This table brings together 7 crystals of space group I4_1/a and their mean nearest-neighbour distance, effective hole mass and lattice parameter c. The numbers come from PBEsol calculations run in SIESTA. We did not calculate the mean atomic mass. It is simply worked out from the chemical formula.

```
crystal  mean nearest-neighbour distance (Å)  hole mass (mₑ)   c (Å)  mean atomic mass (u)
LaNbSe4                                 2.53             0.8  15.003                    91
LaNbS4                                  2.40             0.9  14.290                    60
CaWS4                                   2.32             1.1  14.785                    59
MoPbO4                                  1.92             1.3  12.071                    61
SrAu2S4                                 2.46             1.7  12.118                    87
VInO4                                   1.82             1.9  10.950                    38
SrMoO4                                  1.92             2.4  11.973                    41
```

- No crystal here goes above the effective hole mass of SrMoO4, which is 2.4 mₑ, or below that of LaNbSe4, which is 0.8 mₑ.
- On the whole, crystals with a larger lattice parameter c have a smaller effective hole mass, though not every pair follows this.
- CaWS4 goes against this: its lattice parameter c is larger than that of LaNbS4 (14.785 Å against 14.290 Å), yet its effective hole mass is larger (1.1 mₑ against 0.9 mₑ).
- MoPbO4 and SrMoO4 have nearly the same lattice parameter c (12.071 Å and 11.973 Å), but their effective hole mass differs clearly (1.3 mₑ against 2.4 mₑ).